### Computed surface energy, maximum atomic spin moment, density of states near the Fermi level and work function for films with (100) faces that contain silicon

The table below lists the surface energy, maximum atomic spin moment, density of states near the Fermi level and work function of 6 films with (100) faces that contain silicon, all calculated with PBEsol in VASP 6.6.1.

\begin{tabular}{lrrrrrr}
\hline
crystal & crystal structure & film & surface energy (J/m²) & max. spin moment of an atom (μB) & DOS within 0.2 eV of the Fermi level (states/eV per atom) & work function (eV) \\
\hline
CoRuSi2(100) & P2\_1 & 13.7 Å & 2.692 & 0.6 & 0.52 & 4.53 \\
YMnSi(100) & P4/nmm & 9.7 Å & 1.822 & 2.3 & 0.84 & 3.56 \\
LaMnSi(100) & P4/nmm & 8.0 Å & 1.319 & 1.3 & 0.96 & 2.88 \\
ThFe2SiC(100) & Cmcm & 7.7 Å & 2.532 & 1.2 & 0.85 & 4.12 \\
ThFe2Si2(100) & I4/mmm & 6.0 Å & 2.480 & 1.0 & 1.11 & 4.17 \\
LaMnRuSi2(100) & I-4m2 & 8.1 Å & 1.998 & 3.1 & 0.63 & 3.94 \\
\hline
\end{tabular}

At the top end of the work function range sits CoRuSi2(100) with 4.53 eV, and at the bottom end sits LaMnSi(100) with 2.88 eV. A larger work function mostly comes with a higher surface energy in this table, though not in every case. Exceptions exist. Take ThFe2Si2(100): its work function, 4.17 eV, is larger than that of ThFe2SiC(100), 4.12 eV. Yet its surface energy, 2.480 J/m², is lower than that of ThFe2SiC(100), 2.532 J/m². The 3 crystals that contain manganese have a mean work function of 3.46 eV. The rest average 4.27 eV.